For this report I calculated the distance to the site's neighbours and change in volume per atom of 12 point defects in crystals that contain selenium, using PBE+D3(BJ) in GPAW, and the results are gathered in the table below.

| crystal | crystal structure | defect | mean distance to neighbours (Å) | change in volume (%) |
|---|---|---|---|---|
| Bi2TeSe | P3m1 | 16.7% Sn | 3.1401 | -1.453 |
| GaInTeSe | P3m1 | I-doped, cell of 32 atoms | 2.8497 | 0.557 |
| HfSeS | P3m1 | 20% As | 2.7873 | -1.802 |
| Ga4TeSe3 | P3m1 | Br-doped, cell of 32 atoms | 2.6832 | 0.598 |
| Ga2SeS | P6_3mc | 25% Cl, −1.5% biaxial strain in the (0001) plane | 2.6457 | 0.312 |
| Se | P3_221 | 5.56% Te | 2.6206 | 1.956 |
| SnSeS | P3m1 | 25% P, +0.75% biaxial strain in the (0001) plane | 2.5968 | -7.019 |
| Ga2TeSe | P3m1 | Zn-doped, cell of 32 atoms | 2.5603 | -1.348 |
| MoTeSe | P-6m2 | Cl-doped, cell of 24 atoms | 2.5004 | -0.254 |
| In4TeSe2S | P3m1 | 25% P | 2.4975 | -1.092 |
| Ga3InSe4 | Cm | 16.7% Si | 2.4498 | -0.982 |
| SiSe2 | Ibam | 8.33% B | 2.0784 | -1.593 |

The change in volume per atom is largest for Se with 5.56% Te, at 1.956 %, and smallest for SnSeS with 25% P, at -7.019 %. The distance to the site's neighbours and the change in volume per atom do not appear to be related in any obvious way here. Se with 5.56% Te (distance to the site's neighbours 2.6206 Å) and SnSeS with 25% P (distance to the site's neighbours 2.5968 Å) are nearly identical in distance to the site's neighbours but not in change in volume per atom, which is 1.956 % and -7.019 % respectively.